**Crystals that contain boron: calculated band gaps**

The values below are band gaps of 9 crystals that contain boron, computed with r2SCAN as implemented in the unnamed plane-wave code. These calculations start from structures relaxed with another method, PBE+D3(BJ). Values of mean atomic mass follow from each formula and are not outputs of the calculations.

\begin{tabular}{lrr}
\hline
crystal & mean atomic mass (u) & band gap (eV) \\
\hline
AlB3N4 (P-6m2) & 14.43 & 3.523 \\
AlB3P4 (P-6m2) & 22.91 & 0.645 \\
AlB2Sb3 (P-6m2) & 68.98 & 0.000 \\
AlB3N4 (Imm2) & 14.43 & 3.494 \\
AlB3As4 (P-6m2) & 44.89 & 0.544 \\
AlB5P6 (Amm2) & 22.24 & 0.000 \\
Al3B5N8 (Pm) & 15.44 & 2.860 \\
AlB3Sb4 (P-6m2) & 68.31 & 0.000 \\
Al4B4P5N3 (Imm2) & 21.75 & 0.000 \\
\hline
\end{tabular}

Down one group, with everything else unchanged, the band gap falls throughout: AlB3N4 (P-6m2) 3.523 eV, AlB3P4 0.645 eV, AlB3As4 0.544 eV, AlB3Sb4 0.000 eV. Crystals with a higher mean atomic mass mostly have a smaller band gap, though not without exception. The tendency does not hold for AlB3As4 and Al4B4P5N3. With 44.89 u against 21.75 u, AlB3As4 leads in mean atomic mass, while its band gap of 0.544 eV is larger than the 0.000 eV of Al4B4P5N3.